Point defects in crystals that contain aluminium: maximum gap near the Fermi level and maximum atomic spin moment

For 8 point defects in crystals that contain aluminium, the maximum gap near the Fermi level and maximum atomic spin moment were calculated with LDA, using Quantum ESPRESSO 7.5, and are collected in the table that follows. The geometries were not optimized anew: they had been relaxed beforehand with r2SCAN.

```
crystal   crystal structure                                      defect  max. gap near the Fermi level (eV)  max. spin moment of an atom (μB)
Na7Al3O8                P-1  Al vacancy (site 3 of 3), cell of 35 atoms                               2.531                              0.68
ScAlO3                  R32                Al vacancy, cell of 39 atoms                               4.083                              0.44
Al2O3                   R3m  Al vacancy (5-fold site), cell of 34 atoms                               3.920                              0.41
AlN                wurtzite                                     12.5% C                               3.138                              0.37
Al4CdO7                C2/c                                    12.5% Hg                               2.096                              0.17
YAl3O6                   R3                                    16.7% Ge                               2.380                              0.15
AlBN2                   R3m   N vacancy (next to 1 B), cell of 27 atoms                               2.034                              0.13
ScAlN2               P4/mmm                Al vacancy, cell of 31 atoms                               0.548                              0.08
```

A general tendency may be observed here: the larger the maximum gap near the Fermi level, the larger, as a rule, the maximum atomic spin moment. Consider, as a counterexample, the Al vacancy in Al2O3 and the Al vacancy in Na7Al3O8. The maximum gap near the Fermi level is 3.920 eV for the Al vacancy in Al2O3 and 2.531 eV for the Al vacancy in Na7Al3O8, whereas the maximum atomic spin moment is 0.41 μB and 0.68 μB, so the maximum atomic spin moment of the Al vacancy in Al2O3 is smaller despite its larger maximum gap near the Fermi level. The mean maximum gap near the Fermi level is 3.002 eV among the 5 crystals that contain oxygen and 1.907 eV among the rest.